Table of band gap, bulk modulus and formation energy for crystals that contain oxygen

The band gap, bulk modulus and formation energy given here for 9 crystals that contain oxygen come from PBE calculations in CP2K 2026.2.

```
crystal     structure  band gap (eV)  bulk modulus (GPa)  formation energy (eV/atom)
InAg3O2          R-3m           0.00                  41                     −0.1944
LiInO          P4/mmm           0.00                  66                     −1.1078
Na3AuO          Pm-3m           0.99                  31                     −0.8233
Zr2N2O         I4/mmm           1.59                 147                     −2.1673
BaCa2Ti3O9       Cmmm           1.73                 169                     −3.0884
ScGa2InO6       P-3m1           1.83                 173                     −2.1594
HfO2         fluorite           3.99                 255                     −3.5374
GaPO4             I-4           4.52                  28                     −2.0558
AlBO3            R-3c           5.80                 198                     −2.6731
```

Where the bulk modulus is higher, the formation energy is mostly lower. InAg3O2 is an exception: its bulk modulus is higher than that of GaPO4 (41 GPa against 28 GPa), yet its formation energy is higher (−0.1944 eV/atom against −2.0558 eV/atom).